The outward shift of the neighbours, density of states near the Fermi level and defect formation energy of 13 point defects in crystals that contain tin were obtained from PBE calculations run in VASP, and the results are tabulated here.

| crystal | crystal structure | defect | mean outward shift of neighbours (Å) | DOS within 0.4 eV of the Fermi level (states/eV per atom) | defect formation energy (eV) |
|---|---|---|---|---|---|
| Si3Sn | P-6m2 | Sn vacancy, cell of 31 atoms | −0.8 | 0.17 | 1.94 |
| Si2Ge3Sn | P3m1 | Ge vacancy (next to 4 Si), cell of 23 atoms | −0.6 | 0.23 | 2.37 |
| Si3Ge4Sn | R3m | Ge vacancy (site 3 of 4), cell of 31 atoms | −0.6 | 0.22 | 1.39 |
| GeSn | P3m1 | Sn vacancy (site 2 of 4), cell of 31 atoms | −0.4 | 0.31 | 2.00 |
| SiGe4Sn3 | P3m1 | Sn vacancy (site 1 of 3), cell of 31 atoms | −0.3 | 0.25 | 2.29 |
| Li2AgSn | F-43m | Ag vacancy, cell of 31 atoms | −0.1 | 0.30 | 1.12 |
| ZrSnTe | P4/nmm | Sn vacancy, cell of 23 atoms | −0.1 | 0.39 | 0.91 |
| Ni3Sn | P6_3/mmc | Sn vacancy, cell of 23 atoms | −0.1 | 1.02 | 2.36 |
| Ti4AlMo2Sn | R-3m | Al-on-Sn antisite, cell of 32 atoms | −0.1 | 0.65 | −0.25 |
| SiGeSn | P3m1 | Si vacancy (next to 3 Ge and 1 Sn), cell of 23 atoms | 0.0 | 0.16 | 1.58 |
| Ti2SnC | P6_3/mmc | Sn vacancy, cell of 31 atoms | 0.0 | 0.56 | 1.71 |
| KInSn | half-Heusler | Sn-on-In antisite, cell of 24 atoms | 0.0 | 0.19 | 0.02 |
| Si5Ge2SnC4 | Cm | Si vacancy (site 1 of 5), cell of 23 atoms | 0.8 | 0.16 | 2.50 |

In this set of crystals, the density of states near the Fermi level gave no clear indication of the defect formation energy. Splitting the table into the 6 crystals that contain germanium and the rest gave mean defect formation energies of 2.02 eV and 1.12 eV. Energies of the defects, all neutral, were given for atoms exchanged with the pure elements.